Below are the volume per atom and minimum optical phonon frequency for 13 crystals that contain magnesium. All values were calculated with r2SCAN using the unnamed plane-wave code.

| crystal | structure | volume per atom (Å³) | min. optical phonon at Γ (cm⁻¹) |
|---|---|---|---|
| MgO2 | Pa-3 | 9.4 | 227.28 |
| MgAl2O4 | spinel | 9.4 | 265.79 |
| MgHfAl2O6 | R3 | 9.7 | 200.43 |
| MgH2 | Pbcn | 9.9 | 189.78 |
| MgH2SeO5 | C2/c | 10.7 | 56.91 |
| MgTi2GeO6 | R3 | 11.0 | -78.97 |
| MgHfN2 | R-3m | 11.2 | 156.50 |
| Mg2ZnHgO4 | P4mm | 11.2 | 47.74 |
| MgSb2O6 | C2/m | 12.3 | -64.80 |
| Mg2Zn2CdO5 | Imm2 | 12.6 | 61.08 |
| BaSr2MgGe2O8 | P-3m1 | 13.9 | -80.63 |
| Mg2InAgS4 | I-42m | 23.6 | 57.79 |
| Mg2SeS | R3m | 24.4 | 45.94 |

On the whole, the volume per atom is smaller where the minimum optical phonon frequency is higher. Mg2InAgS4 goes against this tendency. Its minimum optical phonon frequency is higher than that of MgTi2GeO6 (57.79 cm⁻¹ against -78.97 cm⁻¹), yet its volume per atom, 23.6 Å³, is larger than the 11.0 Å³ of MgTi2GeO6. Take MgH2SeO5 (minimum optical phonon frequency 56.91 cm⁻¹, volume per atom 10.7 Å³) and Mg2InAgS4 (minimum optical phonon frequency 57.79 cm⁻¹, volume per atom 23.6 Å³): nearly the same minimum optical phonon frequency, but clearly different volume per atom. Of all the crystals listed, MgAl2O4 has the highest minimum optical phonon frequency (265.79 cm⁻¹) and BaSr2MgGe2O8 the lowest (-80.63 cm⁻¹).

A reminder for the table of phonon frequencies: imaginary frequencies are written as negative numbers, and their presence means the structure is unstable in this form.